# Electron affinity, band gap and ionisation energy: films with (110) faces

Here are 6 films with (110) faces. The electron affinity, band gap and ionisation energy in each row come from PBE+D3 calculations run in GPAW. The geometries come from an earlier relaxation with LDA, not from the method used for the values.

| crystal | crystal structure | film | electron affinity (eV) | band gap (eV) | ionisation energy (eV) |
|---|---|---|---|---|---|
| BP(110) | – | 8 Å, P at the surface | 5.18 | 0.5 | 5.64 |
| B5As2P3(110) | – | 8 Å, As at the surface | 4.81 | 0.4 | 5.18 |
| B5P3N2(110) | – | 8 Å, N at the surface | 4.53 | 0.5 | 5.01 |
| InAs(110) | zinc blende | 10.7 Å | 4.10 | 0.7 | 4.82 |
| InP(110) | zinc blende | 12.4 Å | 3.88 | 1.2 | 5.11 |
| LiSi2N3(110) | Cmc2_1 | 13.7 Å | 1.80 | 3.7 | 5.51 |

Crystals with a larger electron affinity mostly have a smaller band gap. B5As2P3(110) and BP(110) are one counterexample. The electron affinity of BP(110) (5.18 eV) is larger than that of B5As2P3(110) (4.81 eV), but the band gap of BP(110) (0.5 eV) is larger than that of B5As2P3(110) (0.4 eV).